### Results for crystals that contain zinc: density, isotopically pure lattice thermal conductivity at 300 K and volume per atom

This table gives the density, isotopically pure lattice thermal conductivity at 300 K and volume per atom of 12 crystals that contain zinc as calculated with PET-OMAD-S in UPET 0.3.1. Mean atomic masses were worked out from the formulas and do not depend on the method of calculation.

| crystal | structure | mean atomic mass (u) | density (g/cm³) | lattice thermal conductivity at 300 K, single isotopes (W/(m K)) | volume per atom (Å³) |
|---|---|---|---|---|---|
| ZnHg3Te4 | P-43m | 147.2 | 7.440 | 0.7 | 32.853 |
| ZnAg2GeTe4 | I-4 | 108.0 | 6.021 | 1.5 | 29.791 |
| ZnTe | wurtzite | 96.5 | 5.718 | 17.8 | 28.019 |
| MgZnO2 | Pmmn | 30.4 | 5.293 | 10.2 | 9.543 |
| MgZn3O4 | P-4m2 | 35.6 | 4.991 | 31.2 | 11.829 |
| ZnBeSe2 | Pmn2_1 | 58.1 | 4.957 | 18.6 | 19.459 |
| Mg2Zn2CdTe5 | I-4m2 | 93.0 | 4.933 | 6.0 | 31.296 |
| SrZn2P2 | P-3m1 | 56.1 | 4.683 | 8.4 | 19.879 |
| ZnBe3Se4 | P-43m | 51.0 | 4.656 | 33.4 | 18.203 |
| Zn2InCuS4 | I-42m | 54.7 | 4.546 | 14.5 | 19.969 |
| MgZnCdS3 | P3m1 | 49.7 | 3.734 | 9.2 | 22.109 |
| Mg2Zn2CdS5 | I-4m2 | 45.2 | 3.480 | 10.4 | 21.570 |

The isotopically pure lattice thermal conductivity at 300 K spans from 0.7 W/(m K) for ZnHg3Te4 to 33.4 W/(m K) for ZnBe3Se4. As a rule, where the isotopically pure lattice thermal conductivity at 300 K is higher, the volume per atom is smaller. ZnTe and SrZn2P2 go against this tendency: ZnTe has the higher isotopically pure lattice thermal conductivity at 300 K (17.8 W/(m K) against 8.4 W/(m K)), yet its volume per atom is larger, 28.019 Å³ against 19.879 Å³. With an isotopically pure lattice thermal conductivity at 300 K of 10.2 W/(m K) for MgZnO2 and 10.4 W/(m K) for Mg2Zn2CdS5, the two crystals are almost alike in this respect, yet their volume per atom differs markedly, 9.543 Å³ compared with 21.570 Å³. Averaged over the 4 crystals that contain tellurium, the isotopically pure lattice thermal conductivity at 300 K is 6.5 W/(m K), and over the remaining ones it is 17.0 W/(m K).